**Lattice parameter a, effective electron mass and band gap of crystals with the spinel structure**

The table below lists the lattice parameter a, effective electron mass and band gap of 7 crystals with the spinel structure, as calculated with SCAN in VASP 6.6.1.

```
crystal	a (Å)	electron mass (mₑ)	band gap (eV)
MgCr2O4	8.34	1.032	2.258
MgCo2S4	9.74	0.779	1.337
CaCo2S4	10.11	0.608	1.498
Al2CdS4	10.27	0.438	3.012
Sc2CdS4	10.76	0.290	1.338
Y2CdS4	11.23	0.259	1.546
In2CdS4	10.90	0.138	1.716
```

A tendency can be seen in the table: a larger effective electron mass mostly comes with a smaller lattice parameter a. Compare Y2CdS4 with In2CdS4. The effective electron mass is larger for Y2CdS4 (0.259 mₑ, against 0.138 mₑ), while the lattice parameter a of Y2CdS4 is larger (11.23 Å, against 10.90 Å). The lattice parameter a is largest for Y2CdS4, at 11.23 Å, and smallest for MgCr2O4, at 8.34 Å. The 4 crystals that contain cadmium have a mean lattice parameter a of 10.79 Å, while the others have one of 9.40 Å.